Crystals with the cubic Laves structure compared by lattice parameter a and density

Values of lattice parameter a and density were computed with PBE in VASP for 9 crystals with the cubic Laves structure. They are listed below. The mean atomic mass is not a result of the calculations. It follows directly from the chemical formula.

| crystal | a (Å) | density (g/cm³) | mean atomic mass (u) |
|---|---|---|---|
| BO2 | 6.047 | 2.6 | 14 |
| AlO2 | 6.242 | 3.2 | 20 |
| Ni2Cl | 7.043 | 5.8 | 51 |
| Ga2N | 7.452 | 4.9 | 51 |
| TlRh2 | 7.523 | 12.8 | 137 |
| TmP2 | 7.526 | 7.2 | 77 |
| YZn2 | 7.742 | 6.3 | 73 |
| SiGe2 | 7.743 | 5.0 | 58 |
| ZnIn2 | 8.656 | 6.0 | 98 |

The lattice parameter a ranges from 6.047 Å for BO2 to 8.656 Å for ZnIn2. For most crystals in the table, a larger lattice parameter a corresponds to a higher mean atomic mass. This does not hold for SiGe2 and TlRh2: SiGe2 has the larger lattice parameter a of the two, 7.743 Å compared with 7.523 Å, while its mean atomic mass of 58 u is lower than the 137 u of TlRh2. Ga2N and TlRh2 have nearly the same lattice parameter a (7.452 Å and 7.523 Å) but clearly different mean atomic masses (51 u and 137 u).